# Computed change in volume per atom and distance to the site's neighbours for point defects in crystals that contain germanium

Listed below are the change in volume per atom and distance to the site's neighbours of 12 point defects in crystals that contain germanium, as calculated with LDA in CP2K 2026.2.

```
crystal      crystal structure                      defect  change in volume (%)  mean distance to neighbours (Å)
Si7Ge5                      Cm                    14.3% Ga                   1.2                            2.408
Si7Ge3                      Cm   B-doped, cell of 30 atoms                  −3.1                            2.046
Ge3TeSeS                  P3m1  In-doped, cell of 24 atoms                   0.8                            2.837
GeBi2Te2Se2                R3m   S-doped, cell of 28 atoms                  −0.6                            2.995
Si7Ge3C4                   R3m                     8.33% P                   4.0                            2.265
Ge                     diamond  As-doped, cell of 32 atoms                   0.7                            2.482
Si3Ge3Sn2                 P3m1  In-doped, cell of 32 atoms                  −0.2                            2.517
GeBi3SbTe7                P3m1                    14.3% As                  −5.1                            2.836
Zr2SiGeO8                P-4m2  Sb-doped, cell of 24 atoms                  −4.5                            1.967
Ge3Sn3N8                    Pm                     12.5% C                   2.2                            2.011
Sc2Ge2Te5                P-3m1  Sb-doped, cell of 36 atoms                  −0.8                            2.826
GeSb2Te2Se2                R3m  Cl-doped, cell of 28 atoms                   0.4                            3.034
```

At the top end of the change in volume per atom range stands Si7Ge3C4 with 8.33% P with 4.0 %. The bottom end is GeBi3SbTe7 with 14.3% As with −5.1 %. As far as this table goes, change in volume per atom does not follow distance to the site's neighbours in any clear way. In-doped Ge3TeSeS and GeBi3SbTe7 with 14.3% As have nearly the same distance to the site's neighbours (2.837 Å and 2.836 Å) but clearly different change in volume per atom: 0.8 % against −5.1 %.